Listed below are 8 films that contain boron, each with its density of states near the Fermi level, work function, mean nearest-neighbour distance and surface energy, all calculated with PBE as implemented in GPAW.

| crystal | crystal structure | film | DOS within 0.2 eV of the Fermi level (states/eV per atom) | work function (eV) | mean nearest-neighbour distance (Å) | surface energy (J/m²) |
|---|---|---|---|---|---|---|
| Co2MoB4(001) | Immm | 12.4 Å | 0.4 | 4.996 | 1.94 | 2.3 |
| FeCoB2(010) | Amm2 | 8.6 Å | 0.8 | 4.747 | 1.94 | 3.2 |
| ZnRuB4(110) | Pmm2 | 7.3 Å | 0.3 | 4.432 | 1.83 | 0.9 |
| Pt2B(10-10) | P6_3/mmc | 7.6 Å | 0.4 | 5.253 | 2.14 | 1.2 |
| Be2B(111) | antifluorite | 15.8 Å | 0.3 | 4.108 | 1.95 | 1.9 |
| GaBAs2(11-20) | P3m1 | 5.6 Å | 0.2 | 4.801 | 2.18 | 0.4 |
| Nb2BP(11-20) | P6_3/mmc | 8.4 Å | 0.6 | 4.048 | 2.29 | 2.8 |
| W2B(101) | I4/mcm | 9.1 Å | 0.6 | 4.348 | 2.33 | 3.3 |

As a rule, though with some exceptions, the crystals with a higher density of states near the Fermi level are also those with a higher surface energy. FeCoB2(010) departs from this tendency. Its density of states near the Fermi level is higher than that of W2B(101) (0.8 states/eV per atom against 0.6 states/eV per atom), yet its surface energy is lower (3.2 J/m² against 3.3 J/m²). The density of states near the Fermi level ranges from 0.2 states/eV per atom for GaBAs2(11-20) to 0.8 states/eV per atom for FeCoB2(010).